### Volume per atom, density and band gap of crystals that contain sulfur

We consider 6 crystals that contain sulfur. Their volume per atom, density and band gap were calculated at the r2SCAN+D3(BJ) level with VASP and are listed in the table.

```
crystal,structure,volume per atom (Å³),density (g/cm³),band gap (eV)
VW2MoS8,Pmm2,17.685,6.0,0.000
Pt4Te3Se3S2,P3m1,21.706,9.3,0.000
ZrSi3S8,P2/m,19.223,3.1,0.000
MoSeS,C2/m,19.240,6.0,0.981
BiS2,C2/m,23.967,6.3,1.331
NbGaSe2S2,Pm,22.529,4.7,0.205
```

Among these crystals, BiS2 has the largest volume per atom, 23.967 Å³, and VW2MoS8 the smallest, 17.685 Å³. A larger volume per atom is mostly accompanied by a larger band gap in this set, though not in every case. An example that departs from the trend is Pt4Te3Se3S2. Its volume per atom of 21.706 Å³ lies above the 19.240 Å³ of MoSeS, yet its band gap is smaller: 0.000 eV against 0.981 eV.